# Calculated lattice parameter a and formation energy for crystals with the cubic Laves structure

Using the unnamed code with r2SCAN, we calculated the lattice parameter a and formation energy for 9 crystals with the cubic Laves structure. The table shows what came out. The column with the mean atomic mass needs no calculation, since the formula fixes it.

```
crystal,mean atomic mass (u),a (Å),formation energy (eV/atom)
CaPd2,84.3,7.67,-0.723
CaPt2,143.4,7.65,-1.026
ScGa2,61.5,7.45,-0.566
ZrZn2,74.0,7.34,-0.326
HfZn2,103.1,7.28,-0.249
Ir2W,189.4,7.17,0.335
Cu2Sn,81.9,7.16,0.109
TaV2,94.3,7.10,-0.120
TiZn2,59.5,7.08,-0.287
```

The lattice parameter a and the formation energy mostly move in opposite directions here. The tendency does not hold everywhere. Compare Ir2W and TiZn2: the lattice parameter a is 7.17 Å for Ir2W and 7.08 Å for TiZn2, while the formation energy is 0.335 eV/atom for Ir2W and −0.287 eV/atom for TiZn2, so the formation energy of Ir2W is higher.